Here are 10 crystals of three elements. We calculated their minimum direct gap, effective electron mass and mean nearest-neighbour distance with LDA, using VASP 6.6.1. The mean atomic mass is here for reference. It's fixed by the formula, not computed.

```
crystal          structure  minimum direct gap (eV)  electron mass (mₑ)  mean nearest-neighbour distance (Å)  mean atomic mass (u)
Si5PbN8                 Pm                      1.7               0.562                                1.756                    33
Ta3Al3N8               P-6                      1.7               0.816                                1.864                    53
Si3GeO8               Immm                      3.9               0.459                                1.773                    24
Lu2Si3O9          P6_3/mcm                      4.5               0.476                                1.709                    41
SrHfO3              P4/mbm                      3.7               0.471                                2.155                    63
B3AsO6                  C2                      5.0               1.222                                1.407                    20
LiCdCl3   cubic perovskite                      2.7               0.243                                2.737                    45
Rb5SeCl3             P-62m                      0.6               0.435                                3.121                    68
Cd2TeSe              P-4m2                      0.4               0.039                                2.666                   108
AlIn3O6                R-3                      1.9               0.217                                2.017                    47
```

For the effective electron mass, the two ends are B3AsO6 at 1.222 mₑ and Cd2TeSe at 0.039 mₑ. Put the mean nearest-neighbour distance next to the effective electron mass. Mostly, when one goes up, the other goes down. The trend isn't perfect. Compare Ta3Al3N8 with Lu2Si3O9. Mean nearest-neighbour distance: 1.864 Å and 1.709 Å. Effective electron mass: 0.816 mₑ and 0.476 mₑ. So Ta3Al3N8 has the larger mean nearest-neighbour distance, but its effective electron mass is larger.